### Crystals of space group P-3m1: Fermi velocity, density of states near the Fermi level and mean nearest-neighbour distance

We calculated the Fermi velocity, density of states near the Fermi level and mean nearest-neighbour distance for 8 crystals of space group P-3m1 with LDA in ABINIT, and the results are listed below. One column is different from the rest: the mean atomic mass follows from the formula and is not a calculated result.

| crystal | mean Fermi velocity (×10⁵ m/s) | DOS within 0.2 eV of the Fermi level (states/eV per atom) | mean nearest-neighbour distance (Å) | mean atomic mass (u) |
|---|---|---|---|---|
| VMoC2 | 3.18 | 0.71 | 2.11 | 43 |
| HfMoC2 | 3.40 | 0.39 | 2.23 | 75 |
| TiTaN2 | 3.59 | 0.53 | 2.14 | 64 |
| HfTaN2 | 5.00 | 0.40 | 2.21 | 97 |
| ZrTaN2 | 5.08 | 0.39 | 2.21 | 75 |
| NiCuSb2 | 7.45 | 0.37 | 2.54 | 91 |
| CuPtSb2 | 7.70 | 0.35 | 2.65 | 126 |
| CuPdSb2 | 7.76 | 0.39 | 2.65 | 103 |

There is a tendency here: a larger mean nearest-neighbour distance usually goes along with a higher mean atomic mass. The trend is not followed by HfMoC2 and HfTaN2. The mean nearest-neighbour distance of HfMoC2 is larger (2.23 Å, against 2.21 Å for HfTaN2), while the mean atomic mass of HfMoC2, at 75 u, is lower than the 97 u of HfTaN2.